## Electron affinity and band gap for a set of films that contain calcium

The electron affinity and band gap of 8 films that contain calcium were computed with r2SCAN in the unnamed plane-wave code. The table collects the results. Structural relaxation had been done with PBE before these calculations.

```
crystal             crystal structure                     film  electron affinity (eV)  band gap (eV)
CaZn2Sb2(10-11)                     –  14 Å, Zn at the surface                     3.5           0.62
SrCaTi2O6(100)                  I-42m                   10.9 Å                     3.5           2.97
CaTiTeO2(11-20)                  P3m1                    5.5 Å                     3.5           1.01
Ca2Zn3CdSb4(10-11)                  –  14 Å, Cd at the surface                     3.4           0.67
Ca2Zn3SnSb4(10-11)                  –  14 Å, Sn at the surface                     3.2           0.66
BaCaGa4P4(11-20)                P-3m1                    7.9 Å                     3.1           0.30
Ca2MgZn3Sb4(10-11)                  –  14 Å, Mg at the surface                     2.8           0.78
CaLiAs(10-10)                   P-62m                   12.4 Å                     1.9           1.18
```

Across the table, the electron affinity does not predict the band gap in any clear way. The band gap ranges from 0.30 eV for BaCaGa4P4(11-20) to 2.97 eV for SrCaTi2O6(100).